This table covers 9 crystals that contain scandium. For each, it gives the volume per atom, longitudinal speed of sound and Young's modulus, calculated with MACE-MPA-0 in MACE.

| crystal | structure | volume per atom (Å³) | longitudinal speed of sound (km/s) | Young's modulus (GPa) |
|---|---|---|---|---|
| Sc7ZrN8 | Fm-3m | 11.57 | 9.57 | 394 |
| LaScAlGaO6 | R3 | 11.15 | 7.10 | 218 |
| Sc2PN | P4/mmm | 15.41 | 8.25 | 213 |
| Ba2Sc4ZrHfO12 | Pm | 13.07 | 6.33 | 168 |
| ScGaIn6O12 | R3 | 12.65 | 6.07 | 168 |
| Sc2AlN3 | Cm | 12.38 | 8.01 | 167 |
| LaScAs2O8 | I-4m2 | 13.84 | 5.93 | 104 |
| ScTaFe | Fmmm | 16.59 | 4.35 | 99 |
| Cs2ScInH6 | Fm-3m | 19.22 | 3.74 | 47 |

The longitudinal speed of sound is highest for Sc7ZrN8, at 9.57 km/s, and lowest for Cs2ScInH6, at 3.74 km/s. Longitudinal speed of sound and Young's modulus mostly rise together. A higher longitudinal speed of sound usually comes with a higher Young's modulus. An exception is Sc2AlN3. Its longitudinal speed of sound of 8.01 km/s is higher than the 6.33 km/s of Ba2Sc4ZrHfO12. Its Young's modulus of 167 GPa is lower than the 168 GPa of Ba2Sc4ZrHfO12. The 3 crystals that contain nitrogen have a mean longitudinal speed of sound of 8.61 km/s. The others have a mean of 5.59 km/s.